**Computed outward shift of the neighbours, maximum shift of a host atom and defect formation energy for a set of sodium vacancies**

The table below lists the outward shift of the neighbours, maximum shift of a host atom and defect formation energy of 10 sodium vacancies, all calculated with MACE-MPA-0+D3(BJ) in MACE.

```json
[
  {"crystal": "Na2TaNbO6", "crystal structure": "R3", "defect": "Na vacancy (site 2 of 2), cell of 39 atoms", "mean outward shift of neighbours (Å)": 0.069, "max. shift of a host atom (Å)": 0.071, "defect formation energy (eV)": 3.84},
  {"crystal": "NaBiTeSe", "crystal structure": "R3m", "defect": "Na vacancy, cell of 27 atoms", "mean outward shift of neighbours (Å)": 0.000, "max. shift of a host atom (Å)": 0.074, "defect formation energy (eV)": 2.03},
  {"crystal": "NaLiTaNbO6", "crystal structure": "R3", "defect": "Na vacancy, cell of 39 atoms", "mean outward shift of neighbours (Å)": 0.043, "max. shift of a host atom (Å)": 0.077, "defect formation energy (eV)": 3.75},
  {"crystal": "NaCdSb", "crystal structure": "Pnma", "defect": "Na vacancy, cell of 23 atoms", "mean outward shift of neighbours (Å)": -0.029, "max. shift of a host atom (Å)": 0.125, "defect formation energy (eV)": 1.40},
  {"crystal": "Na3BrCl2", "crystal structure": "I4/mmm", "defect": "Na vacancy (next to 4 Br and 2 Cl), cell of 29 atoms", "mean outward shift of neighbours (Å)": 0.053, "max. shift of a host atom (Å)": 0.130, "defect formation energy (eV)": 3.88},
  {"crystal": "NaClO4", "crystal structure": "Cmcm", "defect": "Na vacancy, cell of 35 atoms", "mean outward shift of neighbours (Å)": 0.035, "max. shift of a host atom (Å)": 0.156, "defect formation energy (eV)": 4.81},
  {"crystal": "Na5ReO6", "crystal structure": "C2/m", "defect": "Na vacancy (site 2 of 3), cell of 35 atoms", "mean outward shift of neighbours (Å)": 0.055, "max. shift of a host atom (Å)": 0.166, "defect formation energy (eV)": 3.24},
  {"crystal": "Na2O", "crystal structure": "antifluorite", "defect": "Na vacancy, cell of 47 atoms", "mean outward shift of neighbours (Å)": 0.173, "max. shift of a host atom (Å)": 0.244, "defect formation energy (eV)": -0.70},
  {"crystal": "Na2Zn3Te4", "crystal structure": "P-43m", "defect": "Na vacancy (site 1 of 2), cell of 35 atoms", "mean outward shift of neighbours (Å)": -0.275, "max. shift of a host atom (Å)": 0.275, "defect formation energy (eV)": 1.10},
  {"crystal": "Na2CdCl4", "crystal structure": "Pbam", "defect": "Na vacancy, cell of 27 atoms", "mean outward shift of neighbours (Å)": 0.100, "max. shift of a host atom (Å)": 0.278, "defect formation energy (eV)": 4.00}
]
```

In this table, the outward shift of the neighbours and the defect formation energy show no clear relation to each other. If we separate out the 5 crystals that contain oxygen, their mean outward shift of the neighbours comes to 0.075 Å, while the rest average −0.030 Å.

The defects are neutral, and their energies refer to atoms exchanged with the pure elements.